# On the formation energy, density and mean nearest-neighbour distance of crystals of space group R3m that contain iodine

This table holds calculated formation energy, density and mean nearest-neighbour distance for 11 crystals of space group R3m that contain iodine, obtained with LDA in CP2K.

```
crystal,formation energy (eV/atom),density (g/cm³),mean nearest-neighbour distance (Å)
MgCuPI,-0.432,4.7,2.537
Hg2AsI,-0.182,7.7,2.656
SnAs2P2I2,0.025,5.7,2.700
KTiPI,-0.918,4.1,2.738
AgBiPI,-0.117,7.8,2.781
K2SI3Br3,-1.076,4.2,2.820
AgBiAsI,-0.172,8.0,2.843
SnSb2P2I2,-0.057,6.1,2.858
AgBiSbI,-0.189,8.0,2.935
LaYGeI2,-1.504,5.6,3.021
RbKIBr,-1.942,3.6,3.315
```

Where the formation energy was higher, the density was usually higher too. One exception was SnAs2P2I2: its formation energy was higher than that of AgBiSbI (0.025 eV/atom against -0.189 eV/atom), yet its density was lower (5.7 g/cm³ against 8.0 g/cm³).